Selected films that contain cobalt and their calculated surface energy and mean nearest-neighbour distance

For 10 films that contain cobalt, the surface energy and mean nearest-neighbour distance given here were obtained from calculations with SevenNet-0, performed in SevenNet 0.13.0.

```
crystal       crystal structure    film  surface energy (J/m²)  mean nearest-neighbour distance (Å)
CoNiSi2(001)               P2_1  13.3 Å                   0.91                               2.3072
CoSn(10-10)              P6/mmm  10.5 Å                   1.29                               2.5593
TiCo(110)             CsCl type   6.3 Å                   1.47                               2.4799
Fe3Co(010)                 Cmmm   8.1 Å                   1.61                               2.4111
MnCo2Si(110)            Heusler   3.9 Å                   1.85                               2.3382
Al2CoRh(110)             P4/mmm   6.2 Å                   2.08                               2.4832
Co3Pd(100)                 Imm2   3.9 Å                   2.20                               2.3273
Al2CoRu(110)             P4/mmm   8.2 Å                   2.31                               2.4597
CoMo(101)                P4/mmm  12.8 Å                   2.35                               2.5670
CoRu(11-20)                R-3m   3.9 Å                   2.84                               2.2474
```

The values given here reveal no systematic dependence of the surface energy on the mean nearest-neighbour distance.